## Computed maximum shift of a host atom and density of states near the Fermi level across boron interstitials

Listed here are 12 boron interstitials with their maximum shift of a host atom and density of states near the Fermi level, each obtained from a PBEsol calculation in GPAW.

```
crystal,crystal structure,defect,max. shift of a host atom (Å),DOS within 0.4 eV of the Fermi level (states/eV per atom)
Ti,fcc,"B interstitial, cell of 28 atoms",0.13,1.477
ZrMo2,cubic Laves,"B interstitial, cell of 25 atoms",0.61,0.674
TiSi,Cmmm,"B interstitial, cell of 33 atoms",0.80,0.588
Ge,Pm-3m,"B interstitial, cell of 33 atoms",0.07,0.440
WN,WC type,"B interstitial, +1% biaxial strain in the (0001) plane, cell of 37 atoms",0.76,0.433
YAl2,cubic Laves,"B interstitial, cell of 25 atoms",0.53,0.423
Al6Fe,Cmcm,"B interstitial, cell of 29 atoms",0.26,0.374
Ga2InAu2,P6_3/mmc,"B interstitial, cell of 31 atoms",0.69,0.311
HfNbC2,P4/mmm,"B interstitial, cell of 33 atoms",0.47,0.282
WGe2,I4/mmm,"B interstitial, cell of 28 atoms",0.25,0.274
WSi2,I4/mmm,"B interstitial, cell of 28 atoms",0.25,0.225
MgScB4,Pmmm,"B interstitial, cell of 25 atoms",0.74,0.200
```

Across these crystals, density of states near the Fermi level does not follow maximum shift of a host atom in any obvious way. At 0.80 Å, the maximum shift of a host atom of the B interstitial in TiSi is the largest in the set, while the B interstitial in Ge comes lowest with 0.07 Å.